Crystals that contain indium: calculated density and volume per atom

We calculated the density and volume per atom of 11 crystals that contain indium with r2SCAN in the unnamed plane-wave code. The results are collected in the table. The mean atomic mass is derived from the composition and does not depend on the calculations.

| crystal | density (g/cm³) | mean atomic mass (u) | volume per atom (Å³) |
|---|---|---|---|
| YInN2 (P4/mmm) | 7.0 | 58 | 13.76 |
| InTlSe2 (I4/mcm) | 6.9 | 119 | 28.85 |
| LiInO2 (R-3m) | 5.9 | 38 | 10.89 |
| Ga3InBSb5 (R3m) | 5.6 | 94 | 27.90 |
| In3SbAs2 (Cmc2_1) | 5.6 | 103 | 30.57 |
| In4Se3S3 (R32) | 5.5 | 79 | 24.04 |
| AlGa3In2Sb6 (P3m1) | 5.3 | 100 | 31.08 |
| ZnIn2Se4 (I-4) | 5.3 | 87 | 27.46 |
| GaIn3As2P2 (P-4m2) | 5.1 | 78 | 25.62 |
| AlIn4Sb3P2 (R3m) | 5.0 | 91 | 30.14 |
| GaIn3P4 (P-43m) | 4.6 | 67 | 24.29 |

- The density does not follow the volume per atom in any clear way here.
- For each crystal the density follows from the mean atomic mass in u divided by the volume per atom in Å³, multiplied by 1.6605 to give g/cm³.
- YInN2 shows the highest density in the table, 7.0 g/cm³, while GaIn3P4 shows the lowest, 4.6 g/cm³.